In this round I calculated lattice parameter a and density for 9 crystals of space group P312 using GPAW 26.7.0 with PBEsol, and I list the values here. Mean atomic masses follow from the formulas alone. They are not output of the calculations.

```
crystal,mean atomic mass (u),a (Å),density (g/cm³)
Ru6CN2,71.83,4.8596,10.70
Nb6C2N,66.16,5.3393,8.14
TaAl10Re,53.08,4.9012,5.75
TaCrAl10,41.90,4.8912,4.56
TiAl10W,41.79,4.9108,4.45
TiTaAl10,41.55,4.9738,4.31
BaNaVF6,36.14,5.6131,3.66
Li2FeP2S6,29.46,5.9429,2.71
Si3GeO8,23.74,5.0679,2.41
```

The lattice parameter a ranges from 4.8596 Å for Ru6CN2 to 5.9429 Å for Li2FeP2S6. I see a general tendency for a higher density to go with a smaller lattice parameter a. The trend fails for Nb6C2N and TiAl10W. Nb6C2N leads in density, 8.14 g/cm³ to 4.45 g/cm³, and yet its lattice parameter a of 5.3393 Å is larger than the 4.9108 Å of TiAl10W. BaNaVF6 and Si3GeO8 break the tendency as well. In my results BaNaVF6 has the higher density, 3.66 g/cm³ against 2.41 g/cm³ for Si3GeO8, while its lattice parameter a of 5.6131 Å is larger than the 5.0679 Å I obtained for Si3GeO8. The 4 crystals that contain aluminium have a mean lattice parameter a of 4.9192 Å, while the others average 5.3646 Å.